**Net spin moment per atom outside the frozen 4f shells, formation energy and volume per atom across crystals of three elements**

This table holds calculated values of the net spin moment per atom outside the frozen 4f shells, formation energy and volume per atom for 11 crystals of three elements. The calculations were done in VASP at the PBE level. We should keep in mind that the mean atomic mass comes from the formula alone, not from the calculations.

| crystal | mean atomic mass (u) | net moment per atom, without frozen 4f (μB) | formation energy (eV/atom) | volume per atom (Å³) |
|---|---|---|---|---|
| TbCoBi3 (Pbcm) | 169 | 0.0 | -0.26 | 25.55 |
| Sm2CoGe2 (C2/m) | 101 | 0.1 | -0.70 | 21.00 |
| Er11Fe4P6 (C2/m) | 107 | 0.1 | -0.91 | 20.20 |
| PrNiGe (Pnma) | 91 | 0.0 | -0.68 | 19.53 |
| HoGa4Co (Cmcm) | 84 | 0.0 | -0.49 | 17.09 |
| Er2Co3Tc (P6_3/mmc) | 101 | 0.1 | -0.20 | 15.56 |
| Pr2Cr12P7 (Pm) | 53 | 0.0 | -0.52 | 13.92 |
| NdFe10W2 (Immm) | 82 | 1.4 | 0.03 | 13.56 |
| Nd5Co19B6 (P6/mmm) | 64 | 0.5 | -0.25 | 12.50 |
| TbCo8Si3 (C2/c) | 60 | 0.5 | -0.43 | 12.13 |
| SmNiB4 (I4/mmm) | 42 | 0.0 | -0.56 | 10.37 |

Crystals with a higher mean atomic mass mostly have a larger volume per atom as well, although this is a tendency rather than a strict rule. An exception appears with Nd5Co19B6 and Pr2Cr12P7. The volume per atom of Nd5Co19B6 is smaller (12.50 Å³, against 13.92 Å³ for Pr2Cr12P7), even though Nd5Co19B6 has the higher mean atomic mass (64 u, against 53 u). The volume per atom ranges from 10.37 Å³ for SmNiB4 up to 25.55 Å³ for TbCoBi3.